Using SIESTA with vdW-DF2, the lattice parameter c and volume per atom were calculated for 6 crystals with the hcp structure, and the table below gives the values.

```
crystal,c (Å),volume per atom (Å³)
Zr,5.27,24.6
Sc,5.21,25.1
Mg,5.18,22.9
Hf,5.13,23.2
Li,4.95,19.6
Ti,4.72,18.1
```

On the whole, a larger volume per atom goes with a larger lattice parameter c in this table. An exception to the tendency is found in Sc and Zr, where the volume per atom is larger for Sc (25.1 Å³ versus 24.6 Å³) while the lattice parameter c of Sc is smaller (5.21 Å versus 5.27 Å). Among these crystals, the largest volume per atom belongs to Sc (25.1 Å³) and the smallest volume per atom to Ti (18.1 Å³).